**Estimated Vickers hardness and lattice parameter a computed for a set of crystals of space group Fmm2**

For 16 crystals of space group Fmm2, the estimated Vickers hardness and lattice parameter a were calculated with PET-OMat-S in UPET and are given in the table.

```
crystal        estimated Vickers hardness (GPa)   a (Å)
SiGe4Sn3C8                                 17.7  6.7206
AlB3As2P2                                  13.3  6.9768
Ga2B2SbP3                                   8.7  7.1680
Al3BAs2P2                                   8.3  7.6173
In8AsN7                                     7.1  7.3303
Al2Ga2AsP3                                  6.9  7.8723
Ga2B2Sb3P                                   6.3  7.7450
Ga3InAs2N2                                  6.3  7.3345
Al2Ga2As3P                                  6.2  8.0459
Si2Ge3Sn3                                   5.1  8.5250
AlGa3Sb2As2                                 5.0  8.4657
GaIn3As2N2                                  5.0  7.6376
Al3GaSb2As2                                 4.9  8.4515
Al2Ga2Sb3As                                 4.6  8.6546
Al2GaIn5Sb2P6                               4.5  8.3554
Al2In2SbAs3                                 4.3  8.5569
```

The values of estimated Vickers hardness span from 17.7 GPa for SiGe4Sn3C8 down to 4.3 GPa for Al2In2SbAs3. The lattice parameter a tends to fall as the estimated Vickers hardness rises across the table. Compared with Al2GaIn5Sb2P6, Si2Ge3Sn3 goes against the tendency. Its estimated Vickers hardness is higher (5.1 GPa against 4.5 GPa), but its lattice parameter a is larger (8.5250 Å against 8.3554 Å). Crystals that contain gallium, 10 in number, have a mean estimated Vickers hardness of 5.8 GPa, while the rest average 9.3 GPa.